The table lists the maximum shift of a host atom, defect formation energy and outward shift of the neighbours of 16 point defects in crystals that contain zirconium, as calculated with PBEsol in VASP.

```
crystal     crystal structure                                                     defect  max. shift of a host atom (Å)  defect formation energy (eV)  mean outward shift of neighbours (Å)
ZrHfO4                 I4_1/a                               Hf vacancy, cell of 23 atoms                          0.375                         17.10                                 0.282
ZrHf3O8                 P-42m                 Hf vacancy (site 1 of 2), cell of 23 atoms                          0.269                         16.75                                 0.063
ZrTi2Pb3O9               Cmm2                               Ti vacancy, cell of 29 atoms                          1.154                         11.66                                 0.301
Ba3ZrSn2O9             P4/mmm                               Sn vacancy, cell of 29 atoms                          0.148                         11.03                                 0.057
Ba3ZrTi2O9               Amm2                 Ba vacancy (site 1 of 2), cell of 29 atoms                          0.133                          9.00                                 0.064
Zr3GeO8                 I-42m          Ge-on-Zr antisite (8-fold site), cell of 24 atoms                          0.128                          7.97                                -0.053
Sc4ZrHfO10               Amm2        O vacancy (next to 2 Sc and 1 Zr), cell of 31 atoms                          0.107                          6.74                                 0.023
ZrHfTa2O8                  Pm  O vacancy (next to 1 Hf, 1 Ta and 2 Zr), cell of 23 atoms                          0.162                          5.60                                -0.070
ZrWSi                   P-62m        Si vacancy (next to 3 W and 6 Zr), cell of 26 atoms                          0.081                          3.91                                 0.029
Zr2Hf3N5                 R-3m                  N vacancy (site 1 of 3), cell of 29 atoms                          0.061                          3.52                                 0.054
ZrTe                  WC type                        Te-on-Zr antisite, cell of 36 atoms                          0.407                          2.11                                 0.128
ZrSiC2                   P3m1          Si-on-Zr antisite (site 3 of 3), cell of 36 atoms                          0.261                          0.02                                -0.212
Zr3Hf3CN5                P2/m          Hf-on-Zr antisite (next to 6 N), cell of 24 atoms                          0.035                         -0.01                                -0.035
Zr2HfCN2                 P3m1  Hf-on-Zr antisite (next to 3 C and 3 N), cell of 24 atoms                          0.030                         -0.12                                -0.022
Zr2HfTiO8                 I-4          Hf-on-Zr antisite (8-fold site), cell of 24 atoms                          0.021                         -0.31                                -0.015
Zr3TaC4                  R-3m                        Zr-on-Ta antisite, cell of 32 atoms                          0.049                         -0.51                                 0.049
```

The Ti vacancy in ZrTi2Pb3O9 shows the largest maximum shift of a host atom of the table and the Hf-on-Zr antisite in Zr2HfTiO8 the smallest. In general, the defect formation energy is higher where the maximum shift of a host atom is larger. An exception is seen for the Te-on-Zr antisite in ZrTe and the Ba vacancy in Ba3ZrTi2O9: the Te-on-Zr antisite in ZrTe has the larger maximum shift of a host atom of the two (0.407 Å against 0.133 Å), yet its defect formation energy is lower (2.11 eV against 9.00 eV). Among the listed crystals, 3 contain titanium. Their mean maximum shift of a host atom is 0.436 Å, compared with 0.163 Å for the rest.

Neutral defects are assumed throughout, with energies for atoms exchanged with the pure elements.